Films with (110) faces that contain antimony and their calculated surface energy, band gap and mean nearest-neighbour distance

We collect here the surface energy, band gap and mean nearest-neighbour distance of 8 films with (110) faces that contain antimony. Each value was computed with LDA using VASP 6.6.1.

| crystal | crystal structure | film | surface energy (J/m²) | band gap (eV) | mean nearest-neighbour distance (Å) |
|---|---|---|---|---|---|
| CoOsSb4(110) | P2/m | 11.3 Å | 1.2 | 0.000 | 2.48 |
| IrSbS(110) | Pmn2_1 | 12.1 Å | 1.2 | 0.304 | 2.40 |
| ZnSnSb2(110) | I-42d | 4.4 Å | 0.5 | 0.433 | 2.63 |
| Sb4Te5Se(110) | C2/m | 14.2 Å | 0.4 | 0.146 | 2.85 |
| InSb(110) | zinc blende | 9.1 Å | 0.5 | 0.671 | 2.79 |
| RhSb3(110) | Im-3 | 9.8 Å | 1.2 | 0.000 | 2.55 |
| MnNi2Sb(110) | Heusler | 6.2 Å | 1.4 | 0.000 | 2.49 |
| GaSb(110) | zinc blende | 6.4 Å | 0.7 | 0.000 | 2.62 |

The mean nearest-neighbour distance ranges from 2.40 Å for IrSbS(110) to 2.85 Å for Sb4Te5Se(110). The data show a tendency for the surface energy and the mean nearest-neighbour distance to move in opposite directions. A crystal with a higher surface energy mostly has a smaller mean nearest-neighbour distance. A counterexample is found in MnNi2Sb(110) and IrSbS(110). With 1.4 J/m² against 1.2 J/m², MnNi2Sb(110) has the higher surface energy. With 2.49 Å against 2.40 Å, its mean nearest-neighbour distance is still larger than that of IrSbS(110).